Crystals of three elements and their calculated density of states near the Fermi level and Fermi velocity

For 9 crystals of three elements, the density of states near the Fermi level and Fermi velocity were calculated with PBEsol, using FLEUR, and are collected in the table that follows. All structures entered the calculations in the form obtained from an earlier relaxation with PBE. The mean atomic mass requires no calculation of the kind described above, since it is fixed by the formula.

| crystal | structure | DOS within 0.2 eV of the Fermi level (states/eV per atom) | mean Fermi velocity (×10⁵ m/s) | mean atomic mass (u) |
|---|---|---|---|---|
| Tl2CO | P3m1 | 0.223 | 4.325 | 109.2 |
| NaAuHg | P-6m2 | 0.295 | 9.651 | 140.2 |
| TaNbC2 | P4/mmm | 0.338 | 8.476 | 74.5 |
| Hf2CdAg | P4mm | 0.380 | 5.256 | 144.3 |
| ZrVC2 | R-3m | 0.453 | 3.954 | 41.5 |
| ZrNbN2 | P4/mmm | 0.459 | 8.011 | 53.0 |
| VMoN2 | P-6m2 | 0.473 | 4.256 | 43.7 |
| VCoN2 | R-3m | 0.638 | 2.594 | 34.5 |
| VFeN2 | R-3m | 0.844 | 2.575 | 33.7 |

The density of states near the Fermi level ranges from 0.223 states/eV per atom for Tl2CO to 0.844 states/eV per atom for VFeN2. A general tendency may be observed here: the higher the density of states near the Fermi level, the lower, as a rule, the mean atomic mass. One exception is Hf2CdAg. Its density of states near the Fermi level of 0.380 states/eV per atom exceeds the 0.223 states/eV per atom of Tl2CO, while its mean atomic mass, at 144.3 u, is higher than that of Tl2CO, at 109.2 u.